The table lists the maximum atomic spin moment and gap between filled and empty levels of 11 point defects in crystals that contain indium, calculated with PBE in SIESTA. All structures had been relaxed with PBEsol before these calculations.

```
crystal    crystal structure                                      defect  max. spin moment of an atom (μB)  gap between filled and empty levels (eV)
GaInO3                   R32                In vacancy, cell of 39 atoms                               0.5                                     0.040
AlGa2InO6                 R3  Ga vacancy (site 1 of 2), cell of 39 atoms                               0.5                                     0.000
Al2GaInO6                 Cm  Al vacancy (6-fold site), cell of 29 atoms                               0.7                                     0.085
Sc2GaInO6                 R3  Sc vacancy (site 1 of 2), cell of 39 atoms                               0.5                                     0.118
Ga3InO6                   Cm                                     5.56% N                               0.8                                     1.118
Sc4In3N7                R-3m  Sc vacancy (site 1 of 2), cell of 41 atoms                               0.2                                     0.000
Al3InAs3P                 Pm            P interstitial, cell of 33 atoms                               0.2                                     0.000
ScInCdO4                 R3m  middle pair of N dopants, cell of 28 atoms                               0.6                                     0.456
YAl2InN4               P-42m                                     6.25% C                               0.6                                     0.910
AlInO3                   R32                  Cd-doped, cell of 40 atoms                               0.1                                     0.000
AlGaIn2O6              P-6m2                  Cd-doped, cell of 30 atoms                               0.1                                     0.000
```

Where the gap between filled and empty levels is larger, the maximum atomic spin moment is mostly larger too. ScInCdO4 (middle pair of N dopants) and the Al vacancy in Al2GaInO6 depart from this. ScInCdO4 (middle pair of N dopants) has the larger gap between filled and empty levels (0.456 eV against 0.085 eV), yet its maximum atomic spin moment is smaller (0.6 μB against 0.7 μB).